Films that contain silicon: density of states near the Fermi level and work function

The density of states near the Fermi level and work function given here for 6 films that contain silicon were calculated, with PBE+rVV10L as the method and VASP as the code. All structures were first relaxed with LDA and then used as they were.

```
crystal           crystal structure                     film  DOS within 0.2 eV of the Fermi level (states/eV per atom)  work function (eV)
NiPdSiGe(010)                Pmn2_1                   16.6 Å                                                      0.392               4.790
TiTaSi2(100)                      –  10 Å, Ti at the surface                                                      0.627               4.170
ZrTi2Ta3Si6(100)                  –  10 Å, Zr at the surface                                                      0.570               3.956
NbNiSi(110)            half-Heusler                    9.8 Å                                                      0.421               4.644
Ti2Ta3NbSi6(100)                  –  10 Å, Nb at the surface                                                      0.642               4.167
ZrTiSi4(010)                   Pmmn                    5.4 Å                                                      0.494               4.427
```

At the top of the range in work function sits NiPdSiGe(010) with 4.790 eV, and at the bottom ZrTi2Ta3Si6(100) with 3.956 eV. As a rule, the work function tends to be smaller where the density of states near the Fermi level is higher. Against the tendency, the work function of TiTaSi2(100) is larger than that of ZrTi2Ta3Si6(100) (4.170 eV against 3.956 eV), even though TiTaSi2(100) has the higher density of states near the Fermi level (0.627 states/eV per atom against 0.570 states/eV per atom). Splitting the table helps here: 3 crystals contain tantalum, with a mean work function of 4.098 eV, while the other crystals average 4.620 eV.